Listed here are the density and mean nearest-neighbour distance of 16 crystals that contain fluorine. Each value was computed with PBE+D3(BJ) in CP2K 2026.2.

| crystal | density (g/cm³) | mean nearest-neighbour distance (Å) |
|---|---|---|
| Li2ClF (P4/mmm) | 2.25 | 2.2875 |
| Sn2BrNF4 (Pmmm) | 3.81 | 2.1860 |
| Na2LiF3 (Immm) | 2.73 | 2.1654 |
| Tl4AsF (R-3m) | 9.35 | 2.7365 |
| Ba2Cl3F (Pmc2_1) | 4.14 | 2.9626 |
| NaAuF4 (I4/mcm) | 5.67 | 2.0474 |
| RbMgF3 (cubic perovskite) | 4.02 | 2.2196 |
| K2ClF (P4/mmm) | 2.10 | 2.9719 |
| SrCaF4 (P4/mmm) | 3.70 | 2.4335 |
| Rb2ClF (P4/mmm) | 3.00 | 3.1452 |
| Sr2NF (R-3m) | 4.57 | 2.6188 |
| SrMgF4 (P4/mmm) | 3.84 | 2.3062 |
| CsRbF2 (P4/mmm) | 4.16 | 2.9429 |
| BaPbIClF2 (Pm) | 5.93 | 2.8188 |
| CaClF (P6_3/mmc) | 2.87 | 2.5304 |
| CaF2 (fluorite) | 3.14 | 2.3769 |

In this table, the density does not clearly track the mean nearest-neighbour distance. Rb2ClF has the largest mean nearest-neighbour distance in the table, 3.1452 Å. NaAuF4 has the smallest mean nearest-neighbour distance, 2.0474 Å.